Data memo: elastic constant C33 and elastic constant C13 of crystals that contain silver

The table lists the elastic constant C33 and elastic constant C13 of 13 crystals that contain silver, calculated with MACE-MPA-0 in MACE 0.3.16. The mean atomic mass is given for reference. It comes from the formula, not from the calculations.

\begin{tabular}{lrrr}
\hline
crystal & C33 (GPa) & C13 (GPa) & mean atomic mass (u) \\
\hline
Zr4CoAg (I422) & 164.43 & 88.43 & 89 \\
Cu2AgRu (I-4m2) & 184.32 & 118.77 & 84 \\
InCo3CuAg (P3m1) & 251.41 & 67.30 & 77 \\
InAgSO (R3m) & 70.63 & 48.85 & 68 \\
Co3Ag2Ru (P3m1) & 242.59 & 85.11 & 82 \\
Al2Cu3Ag3 (R-3m) & 192.20 & 67.47 & 71 \\
VAgS3 (R3c) & 63.64 & 40.77 & 51 \\
TaCo2Ag (P4/mmm) & 279.66 & 194.87 & 102 \\
Mg2Cd2AgAu (P-6m2) & 96.49 & 28.81 & 96 \\
AgSiBO4 (I-4) & 172.18 & 92.88 & 30 \\
AgAuPdSn (R-3m) & 135.71 & 72.82 & 132 \\
LiInAg6O4 (R-3m) & 54.22 & 47.11 & 69 \\
Co2Ag5Pd2Sn3 (P3m1) & 123.81 & 59.99 & 102 \\
\hline
\end{tabular}

The extremes of elastic constant C13 are 194.87 GPa for TaCo2Ag and 28.81 GPa for Mg2Cd2AgAu. Sorting by elastic constant C13 shows a tendency: a higher elastic constant C13 is usually paired with a higher elastic constant C33. Compare Zr4CoAg and InCo3CuAg. The elastic constant C13 is 88.43 GPa for Zr4CoAg and 67.30 GPa for InCo3CuAg, and the elastic constant C33 is 164.43 GPa for Zr4CoAg and 251.41 GPa for InCo3CuAg. The crystal with the higher elastic constant C13 thus has the lower elastic constant C33, against the tendency.